For 11 crystals of space group P6_3/mmc, we calculate the formation energy and net spin moment per atom outside the frozen 4f shells with PBE, running the calculations in VASP, and collect the results in the table below.

| crystal | formation energy (eV/atom) | net moment per atom, without frozen 4f (μB) |
|---|---|---|
| HoMn9Cd2 | 0.194 | 0.461 |
| Tm3Mn8In | 0.045 | 0.864 |
| TmIn2Co9 | -0.019 | 1.083 |
| Tm9V4P | -0.063 | 0.088 |
| SmZnCo2 | -0.168 | 0.000 |
| PrCrGe3 | -0.390 | 0.276 |
| Dy3Ni3Ir2 | -0.545 | 0.000 |
| NdNiAs | -1.032 | 0.000 |
| Pr2NiAs2 | -1.202 | 0.000 |
| Nd2NiAs2 | -1.216 | 0.000 |
| Ho2NiAs2 | -1.235 | 0.000 |

No crystal here has a formation energy above that of HoMn9Cd2, 0.194 eV/atom, and none falls below that of Ho2NiAs2, -1.235 eV/atom. Crystals with a higher formation energy mostly have a larger net spin moment per atom outside the frozen 4f shells as well. Compare HoMn9Cd2 with TmIn2Co9. The formation energy is higher for HoMn9Cd2, 0.194 eV/atom against -0.019 eV/atom, and still the net spin moment per atom outside the frozen 4f shells of HoMn9Cd2 is smaller: 0.461 μB against 1.083 μB. On average, the formation energy comes to -1.171 eV/atom for the 4 crystals that contain arsenic and to -0.135 eV/atom for the rest.